The table below gives calculated density and lattice parameter c for 6 crystals of space group Cmmm that contain nickel, obtained with LAK as implemented in VASP.

```json
[
  {"crystal": "Al4Ni3Pt", "density (g/cm³)": 7.82, "c (Å)": 2.955},
  {"crystal": "LaGa2Ni", "density (g/cm³)": 6.75, "c (Å)": 4.290},
  {"crystal": "YNiGe3", "density (g/cm³)": 6.53, "c (Å)": 4.141},
  {"crystal": "LiZr2InNi", "density (g/cm³)": 6.32, "c (Å)": 3.577},
  {"crystal": "Al4Ni3Ag", "density (g/cm³)": 6.13, "c (Å)": 2.838},
  {"crystal": "YNiSi3", "density (g/cm³)": 4.67, "c (Å)": 3.981}
]
```

Across these entries, density does not follow lattice parameter c in any obvious way. The values of lattice parameter c span from 2.838 Å (Al4Ni3Ag) up to 4.290 Å (LaGa2Ni).